## Calculated maximum zone-centre phonon frequency without LO shift and volume per atom of crystals that contain tantalum

We calculated the maximum zone-centre phonon frequency without LO shift and volume per atom of 13 crystals that contain tantalum. The method was PET-OMAD-S, and the program was UPET.

| crystal | max. phonon at Γ, no LO shift (cm⁻¹) | volume per atom (Å³) |
|---|---|---|
| Ta2MoO8 (Cmmm) | 936.02 | 13.743 |
| TaV3C4 (Cmmm) | 770.20 | 9.338 |
| HfTa2MoC4 (Pmm2) | 694.91 | 11.041 |
| Ta3Nb3C4 (P3m1) | 671.81 | 13.115 |
| TaC (rock salt) | 562.87 | 10.941 |
| TaPbP2Cl (Ima2) | 511.91 | 22.485 |
| TaNbSiGe (Pmm2) | 412.33 | 16.138 |
| ScTaGa2Si2 (C2) | 351.93 | 15.927 |
| Ta2Si3Ge (Amm2) | 324.76 | 14.782 |
| MgScTaAs (Pmmn) | 286.18 | 20.300 |
| TaMo (CsCl type) | 226.27 | 16.307 |
| TaCuTe3 (Amm2) | 192.39 | 24.007 |
| TaAg3 (Cu3Au type) | 166.97 | 16.969 |

Of all crystals here, TaCuTe3 has the largest volume per atom. Its value is 24.007 Å³. The smallest volume per atom belongs to TaV3C4, with 9.338 Å³. Crystals with a higher maximum zone-centre phonon frequency without LO shift mostly have a smaller volume per atom. There are exceptions. Compare Ta2MoO8 and TaC: maximum zone-centre phonon frequency without LO shift 936.02 cm⁻¹ and 562.87 cm⁻¹, volume per atom 13.743 Å³ and 10.941 Å³. Here the crystal with the higher maximum zone-centre phonon frequency without LO shift has the larger volume per atom, against the trend. A further case does not fit either. For TaPbP2Cl the maximum zone-centre phonon frequency without LO shift is 511.91 cm⁻¹, and for Ta2Si3Ge it is 324.76 cm⁻¹. The maximum zone-centre phonon frequency without LO shift of TaPbP2Cl is therefore higher. Its volume per atom, however, is larger: 22.485 Å³ for TaPbP2Cl and 14.782 Å³ for Ta2Si3Ge. Of the crystals here, 4 contain carbon. For them the mean volume per atom is 11.109 Å³, against 17.851 Å³ for the others.